Below are the maximum gap near the Fermi level, change in volume per atom, distance to the site's neighbours and substitution energy of 6 rhenium-doped crystals. The values are results of PBE+D3(BJ) calculations carried out with GPAW 26.7.0.

| crystal | crystal structure | defect | max. gap near the Fermi level (eV) | change in volume (%) | mean distance to neighbours (Å) | substitution energy (eV) |
|---|---|---|---|---|---|---|
| MoSeS | P-3m1 | Re-doped, −3% biaxial strain in the (0001) plane, cell of 24 atoms | 0.5 | -0.383 | 2.447 | 1.5 |
| Mo4Te3Se2S3 | P3m1 | Re-doped, cell of 36 atoms | 0.2 | -0.615 | 2.605 | 1.2 |
| Mo2SeS3 | P-6m2 | Re-doped, cell of 36 atoms | 0.2 | -0.701 | 2.451 | 1.6 |
| WMoTeS3 | P3m1 | Re-doped, cell of 24 atoms | 0.4 | -0.890 | 2.545 | 1.3 |
| WMo3S8 | Pmm2 | Re-doped, cell of 24 atoms | 0.6 | -0.939 | 2.395 | 1.8 |
| WMoSe4 | P-6m2 | Re-doped, cell of 24 atoms | 0.6 | -1.019 | 2.517 | 1.7 |

There is a tendency for the substitution energy to be higher in crystals whose maximum gap near the Fermi level is larger. The trend is broken by Re-doped WMoTeS3 and Re-doped Mo2SeS3. With 0.4 eV, Re-doped WMoTeS3 has a larger maximum gap near the Fermi level than Re-doped Mo2SeS3 with 0.2 eV, but the substitution energy of Re-doped WMoTeS3 (1.3 eV) is lower than that of Re-doped Mo2SeS3 (1.6 eV). Separating the 3 crystals that contain tungsten from the others gives mean maximum gaps near the Fermi level of 0.5 eV and 0.3 eV, respectively.

All defects are taken as neutral. Their energies refer to atoms exchanged with the pure elements.